### Results: mean nearest-neighbour distance, ionisation energy and band gap of films with (10-10) faces that contain sulfur

The table below lists the mean nearest-neighbour distance, ionisation energy and band gap of 8 films with (10-10) faces that contain sulfur, all calculated with PBE in the unnamed code.

| crystal | crystal structure | film | mean nearest-neighbour distance (Å) | ionisation energy (eV) | band gap (eV) |
|---|---|---|---|---|---|
| Mg2Zn3SnSe3S3(10-10) | P31m | 12.1 Å | 2.43 | 5.02 | 1.538 |
| Zn3Cd3TeSe3S2(10-10) | P31m | 12.6 Å | 2.45 | 5.69 | 1.520 |
| Mg2TeS(10-10) | – | 7 Å, S at the surface | 2.76 | 5.42 | 1.436 |
| Cd6TeSe2S3(10-10) | P31m | 19.5 Å | 2.59 | 5.58 | 0.996 |
| ZnS(10-10) | P6_3mc | 13.3 Å | 2.29 | 5.83 | 1.845 |
| CdS(10-10) | wurtzite | 14.6 Å | 2.52 | 5.96 | 1.360 |
| KBiS2(10-10) | R-3m | 4.8 Å | 2.68 | 4.08 | 0.522 |
| Mg6Te2SeS3(10-10) | P31m | 12.8 Å | 2.50 | 5.95 | 2.549 |

Broadly speaking, crystals whose band gap is larger mostly have a smaller mean nearest-neighbour distance. One exception is Mg2TeS(10-10) against Cd6TeSe2S3(10-10): Mg2TeS(10-10) has the larger band gap (1.436 eV against 0.996 eV), yet its mean nearest-neighbour distance is larger, at 2.76 Å compared with 2.59 Å. Of the crystals in the table, 3 contain magnesium. Their mean band gap is 1.841 eV, while that of the others is 1.249 eV.